The table below lists the density of states near the Fermi level, maximum atomic spin moment and degree of spin polarisation near the Fermi level of 9 crystals of space group Fm-3m, calculated with PBEsol in FLEUR MaX-R8.1. The crystal structures were relaxed beforehand with PBE, a different method from the one used for these calculations. The mean atomic mass follows from the formula of each crystal, so it is not a calculated result.

```
crystal	DOS within 0.2 eV of the Fermi level (states/eV per atom)	max. spin moment of an atom (μB)	mean atomic mass (u)	degree of spin polarisation (%)
Ba2FeMoO6	0.202	3.730	52.2	100.00
La2MnFeO6	0.249	3.366	48.5	98.03
Ba2CoMoO6	0.458	2.635	52.6	99.98
Ba2RuSnO6	0.475	1.334	59.0	86.20
Fe3Ge	0.830	2.566	60.0	18.69
Fe3Sn	0.887	2.625	71.6	42.52
GaFe3	0.936	2.434	59.3	43.46
K3ErI6	0.940	2.674	104.6	91.95
Ni3Pt	1.809	0.583	92.8	44.34
```

The maximum atomic spin moment ranges from 0.583 μB for Ni3Pt to 3.730 μB for Ba2FeMoO6. The maximum atomic spin moment and the degree of spin polarisation near the Fermi level tend to move together in this table, although not every pair of crystals follows the pattern. One exception is Fe3Ge, whose maximum atomic spin moment of 2.566 μB is larger than the 0.583 μB of Ni3Pt, whilst its degree of spin polarisation near the Fermi level, 18.69 %, is lower than 44.34 %. The maximum atomic spin moment is practically the same for Fe3Sn (2.625 μB) and for K3ErI6 (2.674 μB). Even so, the degree of spin polarisation near the Fermi level of Fe3Sn is 42.52 % and that of K3ErI6 is 91.95 %. The 5 crystals that contain iron have a mean maximum atomic spin moment of 2.944 μB, the others one of 1.806 μB.